The table below lists the effective electron mass, band gap and density of 10 crystals of space group P-1, all of which I calculated with PBEsol in VASP.

| crystal | electron mass (mₑ) | band gap (eV) | density (g/cm³) |
|---|---|---|---|
| ZnGe2O5 | 0.25 | 2.033 | 5.8 |
| LaBN2 | 1.50 | 2.076 | 6.0 |
| K4SnO4 | 0.45 | 2.429 | 3.1 |
| VCdBiO6 | 0.91 | 0.789 | 6.5 |
| Na4TeO5 | 0.43 | 2.102 | 4.0 |
| NaLi3PbO4 | 0.36 | 1.472 | 5.2 |
| Cd2B2O5 | 0.43 | 2.544 | 5.1 |
| Ca2MgSb2H4O10 | 0.46 | 2.700 | 3.9 |
| NaAs3H2O9 | 0.50 | 2.797 | 3.7 |
| Cs3Mg3Br5Cl4 | 0.37 | 4.106 | 3.8 |

Of the crystals listed, VCdBiO6 has the highest density, 6.5 g/cm³, and K4SnO4 the lowest, 3.1 g/cm³. I see a general tendency for the density to be lower in crystals whose band gap is larger.

The density of LaBN2 is higher than that of NaLi3PbO4 (6.0 g/cm³ against 5.2 g/cm³), even though LaBN2 has the larger band gap (2.076 eV against 1.472 eV). The band gap hardly differs between LaBN2 (2.076 eV) and Na4TeO5 (2.102 eV), yet the density does: 6.0 g/cm³ against 4.0 g/cm³.

PBEsol usually gives band gaps below the measured ones.